Computed elastic constant C11, elastic constant C33 and formation energy of crystals that contain silicon

Each row is one of 9 crystals that contain silicon, and the columns give the elastic constant C11, elastic constant C33 and formation energy. The numbers are calculated, using MACE-MPA-0+D3(BJ) as implemented in MACE 0.3.16.

```
crystal              C11 (GPa)  C33 (GPa)  formation energy (eV/atom)
YSiTe3 (P-31m)            59.5      24.67                       -0.74
Al2HgSiO6 (P-3m1)        256.8     101.26                       -2.18
SiO2 (P3_221)             81.9     103.07                       -3.00
Zn4SiGeO8 (I-4)          148.2     168.66                       -1.96
MgZn3Si2Sn2O12 (R3)      311.7     222.18                       -2.17
SiO2 (R32)                72.6     226.91                       -2.95
Hf3Si3N8 (R3)            284.4     313.64                       -1.30
LaNbSi2O8 (I-4m2)        300.8     421.79                       -2.97
Hf2SiSnO8 (I-4m2)        323.8     429.86                       -2.98
```

- The elastic constant C33 spans from 24.67 GPa for YSiTe3 up to 429.86 GPa for Hf2SiSnO8.
- If you sort by elastic constant C11, the elastic constant C33 tends to climb along with it. It is a tendency, not a strict rule.
- Al2HgSiO6 and SiO2 (R32) go against the trend. Al2HgSiO6 has the higher elastic constant C11 of the two (256.8 GPa versus 72.6 GPa), but its elastic constant C33 of 101.26 GPa is lower than the 226.91 GPa we get for SiO2 (R32).
- Look also at MgZn3Si2Sn2O12 and Hf3Si3N8. Here MgZn3Si2Sn2O12 has the higher elastic constant C11, 311.7 GPa against 284.4 GPa, while its elastic constant C33, at 222.18 GPa, is lower than that of Hf3Si3N8, which is 313.64 GPa.